## Arsenic-doped crystals and their distance to the site's neighbours and density of states near the Fermi level

The table lists distance to the site's neighbours and density of states near the Fermi level for 12 arsenic-doped crystals. All values were calculated with PBE+D3(BJ) in VASP 6.6.1.

```
crystal    crystal structure                                                                defect  mean distance to neighbours (Å)  DOS within 0.4 eV of the Fermi level (states/eV per atom)
PtTeSe                  P3m1                                            As-doped, cell of 27 atoms                             2.56                                                        0.3
TiPtSnSe6               P3m1                                            As-doped, cell of 36 atoms                             2.67                                                        0.4
HfTeS                   P3m1                                            As-doped, cell of 27 atoms                             2.61                                                        0.2
NbWTe2Se2               P3m1                                            As-doped, cell of 24 atoms                             2.55                                                        0.5
TaMoSe2S2               P3m1                                            As-doped, cell of 24 atoms                             2.58                                                        0.4
TaNbW2Se8               Pmm2                                            As-doped, cell of 24 atoms                             2.59                                                        0.4
NbSn2S6                P-3m1                                            As-doped, cell of 36 atoms                             2.61                                                        0.2
Pt2TeSeS2                 Pm                                            As-doped, cell of 24 atoms                             2.55                                                        0.3
PtSe2              CdI2 type  As-doped, +1.6% biaxial strain in the (0001) plane, cell of 27 atoms                             2.53                                                        0.2
Ge2Sn                   P3m1                                            As-doped, cell of 24 atoms                             2.64                                                        0.1
TaNbS4                 P-6m2                                            As-doped, cell of 24 atoms                             2.61                                                        0.6
Zr2Te2SeS               P3m1                                            As-doped, cell of 24 atoms                             2.62                                                        0.4
```

At the top of the range in distance to the site's neighbours stands As-doped TiPtSnSe6 with 2.67 Å. At the bottom stands As-doped PtSe2 with 2.53 Å. Sorting the table by density of states near the Fermi level leaves the distance to the site's neighbours without any clear pattern. Split by whether they contain tin, the crystals differ in mean distance to the site's neighbours: 2.64 Å for those 3, 2.58 Å for the others.